### Calculated mean nearest-neighbour distance and formation energy for crystals that contain palladium

The table lists the mean nearest-neighbour distance and formation energy of 10 crystals that contain palladium, calculated with AM05 in VASP 6.6.1. The mean atomic mass is derived from the formula alone.

```
crystal      structure  mean nearest-neighbour distance (Å)  formation energy (eV/atom)  mean atomic mass (u)
AgPd              Pmmn                                 2.75                      −0.026                 107.1
CoPd3Te2Se2       P3m1                                 2.61                      −0.259                  98.9
AlPd7            Fm-3m                                 2.73                      −0.328                  96.5
TiPdGe2         Pmn2_1                                 2.57                      −0.461                  74.9
Al2Pd            P-62m                                 2.60                      −0.597                  53.5
Pd2Ge            P-62m                                 2.52                      −0.598                  95.2
Pd4Si3Ge        Cmc2_1                                 2.44                      −0.607                  72.8
NiPdPt4Si3          Pm                                 2.39                      −0.718                 114.4
Pd6Si2Ge           P-6                                 2.47                      −0.737                  85.3
Pd2Si            P-62m                                 2.46                      −0.785                  80.3
```

The largest mean nearest-neighbour distance is found for AgPd and the smallest for NiPdPt4Si3, with 2.75 Å and 2.39 Å. The formation energy and the mean nearest-neighbour distance mostly rise together across the table. One exception is Pd4Si3Ge. It has a higher formation energy than Pd6Si2Ge, −0.607 eV/atom against −0.737 eV/atom, but a smaller mean nearest-neighbour distance, 2.44 Å against 2.47 Å.